UPET calculations at the PET-OMat-S level gave the density and volume per atom of the 11 crystals of space group P3m1 listed here. Mean atomic mass comes from the formula, not from the calculations.

| crystal | density (g/cm³) | mean atomic mass (u) | volume per atom (Å³) |
|---|---|---|---|
| LiCuO2 | 4.4 | 25.62 | 9.7 |
| ZrHfTiN3 | 8.9 | 59.93 | 11.2 |
| SiGe2C3 | 5.0 | 34.90 | 11.6 |
| Co2Ir | 13.9 | 103.36 | 12.4 |
| Ta3NbN2 | 13.5 | 110.63 | 13.6 |
| YAl2InN4 | 4.7 | 39.21 | 13.8 |
| Ni2RuMo3Si3 | 7.2 | 65.62 | 15.2 |
| MgCdNF | 4.4 | 42.43 | 16.0 |
| Hf2CoCuSn2 | 10.7 | 119.48 | 18.5 |
| Al6As3P2N | 3.1 | 38.55 | 20.3 |
| Al2GaP3 | 2.9 | 36.10 | 20.9 |

The density tends to be higher where the mean atomic mass is higher. One exception: MgCdNF has a higher mean atomic mass than SiGe2C3 (42.43 u against 34.90 u), while its density is lower (4.4 g/cm³ against 5.0 g/cm³).

Since density is mean atomic mass over volume per atom, MgCdNF is less dense than SiGe2C3 when its larger volume per atom (16.0 Å³ against 11.6 Å³) outweighs its heavier atoms, which is the case here. The density is highest for Co2Ir (13.9 g/cm³) and lowest for Al2GaP3 (2.9 g/cm³).